The table below lists the work function and density of states near the Fermi level of 18 films that contain zinc, which we calculate with PBE in CP2K 2026.2. All structures come from a prior relaxation with PBEsol.

\begin{tabular}{lrrrr}
\hline
crystal & crystal structure & film & work function (eV) & DOS within 0.2 eV of the Fermi level (states/eV per atom) \\
\hline
LiZn(110) & CsCl type & 17.2 Å & 3.395 & 0.34 \\
Zr2ZnPt(110) & P4mm & 9.5 Å & 4.074 & 0.68 \\
CaZnNiP2(100) & I-4m2 & 5.8 Å & 4.077 & 0.45 \\
Sr3CaZn2P3Br3(110) & – & 9 Å, Zn at the surface & 4.098 & 0.51 \\
ZnAl4Ag2Pd(010) & Amm2 & 7.4 Å & 4.111 & 0.32 \\
ZrHfZn(110) & I4mm & 9.1 Å & 4.169 & 1.04 \\
ZnNiSn2(10-10) & P-3m1 & 10.8 Å & 4.304 & 0.44 \\
ZnAlPd(110) & half-Heusler & 10.4 Å & 4.314 & 0.42 \\
Li4Zn3Al(111) & – & 14 Å, Al at the surface & 4.388 & 0.33 \\
TiZn2Pd(110) & P4/mmm & 6.4 Å & 4.412 & 0.80 \\
VZn2Au(110) & P4/mmm & 7.7 Å & 4.481 & 0.53 \\
ZnAlPd4(100) & Pmn2\_1 & 6.1 Å & 4.503 & 0.43 \\
ZnCdNF(11-20) & P3m1 & 10.2 Å & 4.505 & 0.15 \\
MgZnAu2(110) & – & 9 Å, Zn at the surface & 4.658 & 0.36 \\
ZnRu2Si(110) & P4/mmm & 6.2 Å & 4.790 & 1.03 \\
ZnSnTe2(001) & – & 13 Å, Zn at the surface & 4.828 & 0.35 \\
ZnGaNi2(110) & P4/mmm & 6.1 Å & 4.847 & 0.51 \\
Zn2PdPt(110) & Pmmm & 6.6 Å & 4.873 & 0.35 \\
\hline
\end{tabular}

The work function does not follow the density of states near the Fermi level in any clear way here. ZrHfZn(110) shows the highest density of states near the Fermi level in the table, at 1.04 states/eV per atom, while ZnCdNF(11-20) has the lowest, at 0.15 states/eV per atom.